Computed band gap, volume per atom, density and formation energy of crystals of space group Cmmm that contain tellurium

We calculate the band gap, volume per atom, density and formation energy of 7 crystals of space group Cmmm that contain tellurium with LDA, using VASP, and collect the results in the table below.

| crystal | band gap (eV) | volume per atom (Å³) | density (g/cm³) | formation energy (eV/atom) |
|---|---|---|---|---|
| Sb4TeSO4 | 0.0 | 16.69 | 7.071 | −1.0925 |
| MoTe3O12 | 0.0 | 13.33 | 5.223 | −1.3561 |
| GeTeO4 | 0.4 | 11.64 | 6.280 | −1.5112 |
| SnTeO4 | 0.6 | 13.06 | 6.574 | −1.5811 |
| SiTeO4 | 0.2 | 10.75 | 5.653 | −1.9330 |
| VCoTe4 | 0.0 | 22.87 | 7.508 | −0.1142 |
| Bi4TeSO4 | 0.2 | 18.36 | 9.586 | −1.1885 |

The volume per atom is largest for VCoTe4, at 22.87 Å³, and smallest for SiTeO4, at 10.75 Å³. The formation energy and the volume per atom tend to move together: where the formation energy is higher, the volume per atom is usually larger too. A case that does not fit is the comparison of Sb4TeSO4 (formation energy −1.0925 eV/atom, volume per atom 16.69 Å³) with Bi4TeSO4 (formation energy −1.1885 eV/atom, volume per atom 18.36 Å³), where the higher formation energy is accompanied by a smaller volume per atom. Going down the group in the series SiTeO4 10.75 Å³, GeTeO4 11.64 Å³, SnTeO4 13.06 Å³, we see the volume per atom increase step by step.